Ran 17 crystals that contain gallium in GPAW with PBE. The table lists the resulting band gaps. Structures were relaxed beforehand with a different method, PBEsol. Not computed: mean atomic mass. It is fixed by the formula.

| crystal | band gap (eV) | mean atomic mass (u) |
|---|---|---|
| Ga4P3N (P-43m) | 0.000 | 48 |
| AlGa3AsP3 (Amm2) | 1.355 | 50 |
| Y2GaN3 (P3m1) | 0.621 | 48 |
| GaInSbP (Cm) | 0.000 | 84 |
| Sc2AlGaN4 (Imm2) | 0.766 | 30 |
| AlGa5Sb6 (P31m) | 0.193 | 92 |
| GaAg2 (P-62m) | 0.000 | 95 |
| NbGaO4 (Cmmm) | 1.610 | 38 |
| Ga2SbAs (Pmn2_1) | 0.000 | 84 |
| LiGa2AgS4 (I-42m) | 1.550 | 48 |
| AlGa3In2N6 (P3m1) | 0.592 | 46 |
| ScGaN2 (Pmmn) | 1.455 | 36 |
| Al2GaAs2P (Imm2) | 1.473 | 51 |
| AlGa7As6P2 (R3) | 0.000 | 64 |
| Ga3SbN2 (P6_3mc) | 0.000 | 60 |
| GaSb (Pa-3) | 0.000 | 96 |
| ScGaCu2O4 (P-3m1) | 1.062 | 38 |

Split the table. The 5 crystals that contain antimony have a mean band gap of 0.039 eV. The remaining ones have 0.874 eV. As mean atomic mass goes up, band gap mostly goes down. A few rows do not fit. LiGa2AgS4 is an exception with respect to Sc2AlGaN4. Its mean atomic mass is higher (48 u against 30 u), but its band gap is larger (1.550 eV against 0.766 eV). A further exception is Al2GaAs2P versus AlGa3In2N6. Al2GaAs2P has mean atomic mass 51 u and band gap 1.473 eV. AlGa3In2N6 has mean atomic mass 46 u and band gap 0.592 eV. The higher mean atomic mass goes with the larger band gap here too.